The following table covers 9 crystals that contain lithium. The shear modulus, elastic constant C11 and bulk modulus given there were calculated in SevenNet with SevenNet-l3i5.

| crystal | shear modulus (GPa) | C11 (GPa) | bulk modulus (GPa) |
|---|---|---|---|
| LiBSe2 (P3m1) | 13 | 71.9 | 48.5 |
| CaLiAlCu (F-43m) | 17 | 61.7 | 48.7 |
| Li2Sn2C3 (R3m) | 34 | 135.9 | 82.6 |
| LiTaO3 (R3c) | 71 | 210.1 | 120.3 |
| LiPtSi (half-Heusler) | 12 | 120.2 | 108.9 |
| Li4Cd2SnPb (R-3m) | 7 | 47.8 | 31.3 |
| Na4LiF5 (R-3m) | 26 | 76.9 | 47.0 |
| NaLiTi4O6 (P-3m1) | 42 | 180.2 | 126.4 |
| LiNbO3 (R-3c) | 80 | 254.5 | 142.4 |

At 80 GPa, the shear modulus of LiNbO3 is the highest in the table. That of Li4Cd2SnPb, at 7 GPa, is the lowest. The shear modulus and the elastic constant C11 tend to rise together: crystals with a higher shear modulus mostly show a higher elastic constant C11. This does not hold for CaLiAlCu and LiPtSi. The shear modulus of CaLiAlCu is higher, at 17 GPa against 12 GPa, but its elastic constant C11 is lower, at 61.7 GPa against 120.2 GPa. Averaged over the 3 crystals that contain oxygen, the shear modulus is 64 GPa. For the remaining crystals it is 18 GPa.